For 14 crystals that contain tantalum, the density of states near the Fermi level, formation energy and mean nearest-neighbour distance were computed at the SCAN level with VASP 6.6.1. The results are collected in the table. The column of mean atomic masses is taken from the formulas and does not stem from the calculations.

```
crystal    structure  DOS within 0.2 eV of the Fermi level (states/eV per atom)  formation energy (eV/atom)  mean atomic mass (u)  mean nearest-neighbour distance (Å)
KLaTa2O6       Fm-3m                                                      0.282                       -3.05                 63.59                                 2.17
TiTaNbN3        P3m1                                                      0.416                       -1.32                 60.62                                 2.15
TaN          WC type                                                      0.030                       -1.29                 97.48                                 2.22
TaNbN2          Imm2                                                      0.048                       -1.27                 75.47                                 2.23
TaCrN2          Imm2                                                      0.507                       -0.91                 65.24                                 2.11
TaPt          P4/nmm                                                      0.442                       -0.76                188.01                                 2.67
HfTaSi        P4/nmm                                                      0.387                       -0.65                129.17                                 2.70
TiTaC          P-3m1                                                      0.773                       -0.64                 80.28                                 2.15
TaAs         WC type                                                      0.139                       -0.55                127.94                                 2.60
TiTaVSi6          P2                                                      0.274                       -0.45                 49.81                                 2.51
ZrTaSi2         R-3m                                                      0.556                       -0.36                 82.09                                 2.59
TaP            P-62m                                                      0.376                       -0.33                105.96                                 2.42
TaC          WC type                                                      0.766                       -0.20                 96.48                                 2.26
Ta3Ni     Cu3Au type                                                      1.124                        0.08                150.39                                 2.82
```

Where the mean nearest-neighbour distance is larger, the mean atomic mass is, as a rule, higher too. An exception is formed by TiTaVSi6 and TiTaC: the mean nearest-neighbour distance of TiTaVSi6 (2.51 Å) is larger than that of TiTaC (2.15 Å), yet its mean atomic mass (49.81 u) is lower than that of TiTaC (80.28 u). The largest mean nearest-neighbour distance in the table is found for Ta3Ni (2.82 Å), the smallest for TaCrN2 (2.11 Å).